**Calculated values of electron affinity, minimum direct gap and ionisation energy for films with (100) faces**

This table collects calculated values of electron affinity, minimum direct gap and ionisation energy for 7 films with (100) faces. The calculations used rVV10 as implemented in VASP 6.6.1. Before these calculations, the structures were relaxed with r2SCAN.

\begin{tabular}{lrrrrr}
\hline
crystal & crystal structure & film & electron affinity (eV) & minimum direct gap (eV) & ionisation energy (eV) \\
\hline
SrBrF(100) & P4/nmm & 8.3 Å & 2.020 & 3.998 & 6.0 \\
Ba2SnPbO6(100) & I4/m & 8.9 Å & 5.551 & 0.584 & 6.0 \\
Ag3PSe4(100) & Pmn2\_1 & 11.8 Å & 4.480 & 1.056 & 5.3 \\
Zn3TeSeS(100) & Imm2 & 4.0 Å & 3.520 & 1.737 & 5.3 \\
AlGa2Sb3(100) & Imm2 & 4.3 Å & 3.968 & 1.289 & 5.0 \\
Si3Sn(100) & Pmn2\_1 & 6.0 Å, H-capped & 3.469 & 1.451 & 4.9 \\
YSc4N5(100) & C2/m & 18.6 Å & 3.732 & 0.373 & 4.1 \\
\hline
\end{tabular}

At 3.998 eV, the minimum direct gap of SrBrF(100) is the largest in the table. At the other end stands YSc4N5(100), with 0.373 eV. Crystals with a larger minimum direct gap tend to have a smaller electron affinity. Ag3PSe4(100) and YSc4N5(100) form an exception. The minimum direct gap of Ag3PSe4(100) (1.056 eV) is larger than that of YSc4N5(100) (0.373 eV). Even so, the electron affinity of Ag3PSe4(100) (4.480 eV) is larger than that of YSc4N5(100) (3.732 eV).